For 9 crystals of space group P3m1 I calculated the net spin moment per atom and density of states near the Fermi level with PBE+D3(BJ), using VASP 6.6.1, and collected the results in the table below. Only the mean atomic mass is not a result of the calculations, since it is just the formula weight divided by the number of atoms.

| crystal | mean atomic mass (u) | net moment per atom (μB) | DOS within 0.2 eV of the Fermi level (states/eV per atom) |
|---|---|---|---|
| Zr2VSe3S3 | 62.94 | 0.11 | 0.26 |
| VSn2Se2S4 | 63.84 | 0.11 | 0.30 |
| Zr2VTe3Se3 | 94.79 | 0.13 | 0.47 |
| Ti2VTe3Se3 | 85.15 | 0.11 | 0.49 |
| VSbS4 | 50.16 | 0.17 | 0.52 |
| NbVTeS3 | 61.27 | 0.13 | 0.58 |
| V2TeSe3 | 77.73 | 0.23 | 0.59 |
| HfVSnTe6 | 123.75 | 0.15 | 0.59 |
| V2Te2SeS | 78.02 | 0.28 | 0.72 |

Looking down the columns, crystals with a higher density of states near the Fermi level usually also show a larger net spin moment per atom. Ti2VTe3Se3 and Zr2VTe3Se3 go against the trend. The density of states near the Fermi level is higher for Ti2VTe3Se3 (0.49 states/eV per atom versus 0.47 states/eV per atom), but the net spin moment per atom of Ti2VTe3Se3 (0.11 μB) is smaller than that of Zr2VTe3Se3 (0.13 μB).